## Computed substitution energy, maximum gap near the Fermi level, maximum atomic spin moment and change in volume per atom of tin-doped crystals

The table below lists substitution energy, maximum gap near the Fermi level, maximum atomic spin moment and change in volume per atom for 7 tin-doped crystals, all calculated with PBE in VASP 6.6.1.

| crystal | crystal structure | defect | substitution energy (eV) | max. gap near the Fermi level (eV) | max. spin moment of an atom (μB) | change in volume (%) |
|---|---|---|---|---|---|---|
| ScBiO3 | R3c | Sn-doped, cell of 30 atoms | 6.390 | 2.4 | 0.27 | 1.9 |
| Ti2GaCuO6 | R3 | Sn-doped, cell of 40 atoms | 1.660 | 0.5 | 0.19 | 2.9 |
| YF3 | ReO3 type | Sn-doped, cell of 32 atoms | 7.827 | 3.4 | 0.42 | −0.3 |
| LiPF6 | R-3 | Sn-doped, +3% biaxial strain in the (0001) plane, cell of 32 atoms | 4.188 | 6.2 | 0.08 | 5.4 |
| LuAl2BiO6 | R3 | Sn-doped, cell of 40 atoms | 0.443 | 1.4 | 0.34 | −0.4 |
| AlBi3O6 | R3 | Sn-doped, cell of 30 atoms | 0.339 | 1.1 | 0.27 | −3.0 |
| K2BiSbO6 | R3 | Sn-doped, cell of 40 atoms | 1.800 | 1.5 | 0.10 | 0.6 |

The substitution energy is highest for Sn-doped YF3, at 7.827 eV, and lowest for Sn-doped AlBi3O6, at 0.339 eV. In most cases a larger maximum gap near the Fermi level goes along with a higher substitution energy. Sn-doped LiPF6 and Sn-doped ScBiO3 are a case where it does not hold. Sn-doped LiPF6 has 6.2 eV for maximum gap near the Fermi level and Sn-doped ScBiO3 has 2.4 eV, yet the substitution energy of Sn-doped LiPF6 is lower, at 4.188 eV against 6.390 eV. For the record, the defects carry no charge, and the energies assume atoms are exchanged with the pure elements.